### A table of mean nearest-neighbour distance and formation energy for crystals that contain indium

To get a feel for how such data can be read, we start from a table of 16 crystals that contain indium. Their mean nearest-neighbour distance and formation energy were calculated with PBEsol in GPAW 26.7.0.

| crystal | mean nearest-neighbour distance (Å) | formation energy (eV/atom) |
|---|---|---|
| TiInF4 (P-43m) | 1.972 | -2.482 |
| Y3AlIn2N6 (P3m1) | 2.121 | -0.953 |
| In2Sn2IBrO6 (Fmmm) | 2.139 | -0.968 |
| CuInS2 (R3m) | 2.351 | -0.463 |
| Ga4In4SbAs7 (Amm2) | 2.532 | -0.210 |
| Al2GaInSb2As2 (Pm) | 2.534 | -0.199 |
| InAs (zinc blende) | 2.632 | -0.206 |
| In12FeOs3 (Amm2) | 2.632 | 0.019 |
| CaInAsSe (R3m) | 2.690 | -0.853 |
| In2NiAu4Sn (Pmm2) | 2.727 | -0.047 |
| InAgAuPd3 (P3m1) | 2.736 | -0.311 |
| InCuAgAu (F-43m) | 2.780 | -0.043 |
| InAgAu2 (F-43m) | 2.858 | -0.115 |
| InBiSe (P3m1) | 2.962 | -0.150 |
| GaIn2Bi3 (C222) | 3.036 | 0.010 |
| LiIn2Bi (Heusler) | 3.232 | -0.097 |

Of all the crystals listed, In12FeOs3 has the highest formation energy (0.019 eV/atom) and TiInF4 the lowest (-2.482 eV/atom). As a rule of thumb for this table, a higher formation energy mostly comes with a larger mean nearest-neighbour distance, even if not every pair of crystals follows it. Not every pair follows the trend, however. In12FeOs3 has a higher formation energy than InBiSe, with 0.019 eV/atom compared with -0.150 eV/atom, but its mean nearest-neighbour distance of 2.632 Å is smaller than the 2.962 Å of InBiSe.